The table lists the minimum optical phonon frequency, elastic constant C33 and lattice parameter c of 14 crystals with the wurtzite structure, calculated with SevenNet-0 in SevenNet.

| crystal | min. optical phonon at Γ (cm⁻¹) | C33 (GPa) | c (Å) |
|---|---|---|---|
| AlN | 221.11 | 325.9 | 5.015 |
| ZnO | 92.94 | 208.5 | 5.299 |
| InN | 77.98 | 186.2 | 5.804 |
| AlAs | 83.02 | 125.6 | 6.666 |
| ZnS | 79.35 | 120.0 | 6.314 |
| CdO | 52.43 | 109.0 | 5.855 |
| ZnSe | 57.24 | 104.2 | 6.664 |
| InP | 70.01 | 87.4 | 6.856 |
| MgS | 95.22 | 76.9 | 6.535 |
| MgSe | 64.97 | 75.3 | 6.917 |
| ZnTe | 43.45 | 72.2 | 7.158 |
| CdSe | 35.38 | 67.1 | 7.183 |
| InAs | 43.98 | 64.3 | 7.158 |
| InSb | 37.41 | 62.1 | 7.711 |

Crystals with a larger lattice parameter c mostly have a lower minimum optical phonon frequency. AlAs goes against this: its lattice parameter c is larger than that of CdO (6.666 Å against 5.855 Å), yet its minimum optical phonon frequency is higher (83.02 cm⁻¹ against 52.43 cm⁻¹).

MgS and InN form one more exception, as MgS has the larger lattice parameter c of the two (6.535 Å and 5.804 Å) but a higher minimum optical phonon frequency (95.22 cm⁻¹ and 77.98 cm⁻¹). The minimum optical phonon frequency drops steadily down the group: InN 77.98 cm⁻¹, InP 70.01 cm⁻¹, InAs 43.98 cm⁻¹, InSb 37.41 cm⁻¹. Of all entries, AlN has the highest minimum optical phonon frequency, at 221.11 cm⁻¹, while CdSe has the lowest, at 35.38 cm⁻¹.